A table of crystals of space group Imm2 that contain lead with formation energy and band gap

So we have 16 crystals of space group Imm2 that contain lead. For each, the table shows the formation energy and band gap, calculated with r2SCAN. The code was GPAW 26.7.0.

```
crystal,formation energy (eV/atom),band gap (eV)
ZrHfPb2O6,-2.7346,3.1
MgSc2PbO6,-2.6843,1.0
HfTiPb2O6,-2.6273,2.7
HfSi2PbO8,-2.3967,2.1
Mg2PbTe2Se,-0.8560,1.6
Mn2PbTe2Se,-0.5175,0.6
Cd2PbTe2Se,-0.4936,1.3
SnPb2Te2Se,-0.4592,0.4
Ge9Pb,0.0680,0.0
GeSnPb,0.1325,0.0
Si3Ge5Pb2,0.1479,0.0
GeSn2Pb3,0.1481,0.0
Si2Ge2PbC,0.2792,0.0
Si2SnPbC2,0.3164,0.0
SiPb2,0.3229,0.0
GePb5C4,1.1866,0.0
```

For the formation energy, the two ends are GePb5C4 at 1.1866 eV/atom and ZrHfPb2O6 at -2.7346 eV/atom. Now compare the band gap with the formation energy. A larger band gap mostly comes with a lower formation energy. But look at HfSi2PbO8 and MgSc2PbO6. HfSi2PbO8 has the larger band gap, 2.1 eV against 1.0 eV. Yet its formation energy is higher: -2.3967 eV/atom against -2.6843 eV/atom. Mean formation energy: -2.6107 eV/atom for the 4 crystals that contain oxygen, 0.0229 eV/atom for the others.